Table of Debye temperature, band gap, minimum optical phonon frequency and heat capacity at 300 K for crystals of space group Pa-3

This log entry collects the Debye temperature, band gap, minimum optical phonon frequency and heat capacity at 300 K of 9 crystals of space group Pa-3, calculated at the PBEsol level in Quantum ESPRESSO.

\begin{tabular}{lrrrr}
\hline
crystal & elastic Debye temperature (K) & band gap (eV) & min. optical phonon at Γ (cm⁻¹) & isobaric heat capacity at 300 K (J/(K·mol of atoms)) \\
\hline
SiO2 & 1198 & 4.39 & 320.8 & 14.60 \\
GeO2 & 772 & 1.14 & 177.0 & 17.66 \\
RuS2 & 621 & 0.49 & 179.1 & 20.71 \\
RuSe2 & 451 & 0.16 & 135.6 & 23.03 \\
AuSb2 & 195 & 0.00 & 39.7 & 24.90 \\
PdAs2 & 335 & 0.00 & 90.7 & 23.73 \\
OsS2 & 531 & 0.00 & 141.9 & 20.85 \\
OsSe2 & 412 & 0.00 & 121.0 & 23.24 \\
PtSb2 & 282 & 0.00 & 74.2 & 24.31 \\
\hline
\end{tabular}

Ordered by heat capacity at 300 K, the crystals fall in exactly the reverse sequence of their order by Debye temperature, with no exceptions. Looking down the Debye temperature column, the values run from 195 K for AuSb2 to 1198 K for SiO2.